Films that contain oxygen compared by surface energy, mean nearest-neighbour distance and band gap

Values: surface energy, mean nearest-neighbour distance and band gap of 11 films that contain oxygen, obtained from r2SCAN calculations run in the unnamed code.

| crystal | crystal structure | film | surface energy (J/m²) | mean nearest-neighbour distance (Å) | band gap (eV) |
|---|---|---|---|---|---|
| SnO2(101) | rutile | 5.3 Å | 1.628 | 2.00 | 1.4 |
| Pt3O4(111) | Pm-3n | 8.1 Å | 1.736 | 1.94 | 0.0 |
| ThZrTiO6(010) | Cm | 3.9 Å | 0.933 | 1.92 | 4.2 |
| RbReO4(001) | I4_1/a | 9.7 Å | 0.182 | 1.93 | 4.8 |
| IrO2(101) | rutile | 5.2 Å | 1.929 | 1.91 | 0.0 |
| AmRbO2F2(11-20) | R-3m | 8.5 Å | 0.381 | 2.17 | 0.7 |
| Mg2ZnCdO4(11-20) | P3m1 | 8.3 Å | 1.148 | 1.95 | 1.9 |
| SrSnO3(001) | Pnma | 11.4 Å | 1.412 | 2.12 | 1.9 |
| Ca2CuCl2O2(100) | I4/mmm | 5.7 Å | 1.026 | 2.30 | 0.0 |
| Li3AlGa2O6(010) | Cm | 9.2 Å | 0.891 | 1.78 | 2.5 |
| RuO2(110) | rutile | 15.8 Å | 1.415 | 1.92 | 0.0 |

Broadly, band gap and surface energy run opposite, so a larger band gap usually means a lower surface energy. The trend fails for SnO2(101) against Ca2CuCl2O2(100). With the larger band gap (1.4 eV against 0.0 eV), SnO2(101) has the higher surface energy (1.628 J/m² against 1.026 J/m²). A further exception concerns Mg2ZnCdO4(11-20) and AmRbO2F2(11-20). Although the band gap of Mg2ZnCdO4(11-20) is larger (1.9 eV against 0.7 eV), its surface energy is higher (1.148 J/m² against 0.381 J/m²). At the extremes of surface energy stand IrO2(101) with 1.929 J/m² and RbReO4(001) with 0.182 J/m².